### Calculated mean nearest-neighbour distance and surface energy of films that contain nitrogen

The table lists the mean nearest-neighbour distance and surface energy of 10 films that contain nitrogen, calculated with PET-OMat-S in UPET.

| crystal | crystal structure | film | mean nearest-neighbour distance (Å) | surface energy (J/m²) |
|---|---|---|---|---|
| TaNbN2(11-20) | P-6m2 | 4.5 Å | 2.045 | 2.2 |
| ScInN2(10-10) | R-3m | 4.7 Å | 2.118 | 2.1 |
| Ti4CN3(110) | P4/mmm | 10.6 Å | 2.074 | 1.2 |
| Ga2AsN(11-20) | P3m1 | 3.6 Å | 2.005 | 0.0 |
| Zr2AsN(110) | P4/mmm | 10.1 Å | 2.312 | -0.3 |
| ScAl3N4(010) | Cm | 4.8 Å | 1.862 | 1.8 |
| MgGaN(100) | P4/nmm | 6.3 Å | 1.925 | 1.1 |
| Sn3N4(0001) | P6_3/m | 5.2 Å | 2.021 | 1.5 |
| Ti6CN5(010) | C2/m | 9.0 Å | 2.054 | 2.6 |
| AlIn2N3(010) | Imm2 | 20.3 Å | 1.991 | 1.5 |

No correlation between surface energy and mean nearest-neighbour distance can be identified from these values. Among the listed crystals, surface energy is highest for Ti6CN5(010) (2.6 J/m²) and lowest for Zr2AsN(110) (-0.3 J/m²).